## Results for crystals that contain rhodium: net spin moment per atom and formation energy

For each of 8 crystals that contain rhodium, the workflow calculated the net spin moment per atom and formation energy with PBEsol, using SIESTA. The results are collected in the following table.

```json
[
  {"crystal": "CoCu4Ag2Rh", "structure": "P4/nmm", "net moment per atom (μB)": 0.210, "formation energy (eV/atom)": 0.25},
  {"crystal": "Fe7RhRe4Si4", "structure": "P-43m", "net moment per atom (μB)": 0.649, "formation energy (eV/atom)": -0.09},
  {"crystal": "NiAg2Rh", "structure": "P4/mmm", "net moment per atom (μB)": 0.261, "formation energy (eV/atom)": 0.34},
  {"crystal": "Mn4Fe7RhSi4", "structure": "P-43m", "net moment per atom (μB)": 0.814, "formation energy (eV/atom)": -0.41},
  {"crystal": "CuRh", "structure": "CsCl type", "net moment per atom (μB)": 0.412, "formation energy (eV/atom)": 0.21},
  {"crystal": "Fe3Ni8Rh", "structure": "C2/m", "net moment per atom (μB)": 1.192, "formation energy (eV/atom)": -0.07},
  {"crystal": "InFe2Rh3", "structure": "P-3m1", "net moment per atom (μB)": 1.411, "formation energy (eV/atom)": -0.09},
  {"crystal": "Co2NiCu8Ag4Rh", "structure": "P4mm", "net moment per atom (μB)": 0.193, "formation energy (eV/atom)": 0.25}
]
```

Looking at the net spin moment per atom column, InFe2Rh3 stands at the top with 1.411 μB, whereas Co2NiCu8Ag4Rh, at 0.193 μB, has the smallest net spin moment per atom of the table. Comparing the columns shows that a lower formation energy mostly accompanies a larger net spin moment per atom, even if the pattern has exceptions. The comparison between NiAg2Rh and Co2NiCu8Ag4Rh departs from this pattern, since NiAg2Rh has the larger net spin moment per atom, 0.261 μB against 0.193 μB, while its formation energy is higher, 0.34 eV/atom against 0.25 eV/atom. The 4 crystals that contain iron have a mean net spin moment per atom of 1.016 μB, while the remaining crystals average 0.269 μB.